# Selected crystals that contain zinc and their calculated density of states near the Fermi level and bulk modulus

The following table presents the density of states near the Fermi level and bulk modulus of 9 crystals that contain zinc, as calculated with LDA using the unnamed plane-wave code.

| crystal | structure | DOS within 0.2 eV of the Fermi level (states/eV per atom) | bulk modulus (GPa) |
|---|---|---|---|
| ZnAg | P4/mmm | 0.2 | 132.45 |
| ZnCo6GeC2 | P4/mmm | 0.6 | 272.47 |
| Mn6ZnGeC2 | P4/mmm | 0.8 | 252.84 |
| ZnCr6GeC2 | P4/mmm | 1.0 | 262.01 |
| MnZnNiRh | Pmmm | 0.5 | 211.63 |
| Na2MgZn | P6_3/mmc | 0.5 | 22.67 |
| Zn2Si | antifluorite | 0.2 | 90.42 |
| MnZnS2 | P4/mmm | 0.4 | 89.36 |
| Zn2Ge | antifluorite | 0.2 | 79.82 |

Among the crystals in the table, ZnCo6GeC2 has the highest bulk modulus, at 272.47 GPa, and Na2MgZn has the lowest bulk modulus, at 22.67 GPa. The density of states near the Fermi level and the bulk modulus vary largely in the same direction: a higher density of states near the Fermi level usually coincides with a higher bulk modulus. A counterexample is provided by Na2MgZn and ZnAg. With a density of states near the Fermi level of 0.5 states/eV per atom, Na2MgZn exceeds the 0.2 states/eV per atom of ZnAg in this respect, yet its bulk modulus is lower: 22.67 GPa, as opposed to 132.45 GPa for ZnAg. On average, the bulk modulus is 262.44 GPa for the 3 crystals that contain carbon and 104.39 GPa for the others.